## Crystals of space group Pmm2: density, Young's modulus and bulk modulus

For 9 crystals of space group Pmm2, density, Young's modulus and bulk modulus were calculated with PET-OMAD-S using UPET 0.3.1 and are tabulated below.

| crystal | density (g/cm³) | Young's modulus (GPa) | bulk modulus (GPa) |
|---|---|---|---|
| Al2CdAg5 | 8.84 | 96 | 102.80 |
| AlIn3SbN3 | 6.24 | 100 | 99.03 |
| TaNbN2 | 11.76 | 487 | 306.42 |
| Ti2Al5W | 5.61 | 181 | 122.84 |
| AlInSbAs | 4.94 | 64 | 51.92 |
| GaInBiAs | 6.53 | 48 | 45.38 |
| Al3Ir | 7.91 | 155 | 151.47 |
| GaIn3As3N | 5.85 | 79 | 68.44 |
| Ta2NbVC4 | 10.95 | 404 | 290.84 |

The highest density belongs to TaNbN2, at 11.76 g/cm³. The lowest density belongs to AlInSbAs, at 4.94 g/cm³. In most cases a crystal with a higher density also has a higher bulk modulus.

The trend does not hold for GaInBiAs and Ti2Al5W. GaInBiAs has the higher density, 6.53 g/cm³ against 5.61 g/cm³, but its bulk modulus is lower, 45.38 GPa against 122.84 GPa. For the 4 crystals that contain indium, the density averages 5.89 g/cm³. The remaining crystals average 9.01 g/cm³.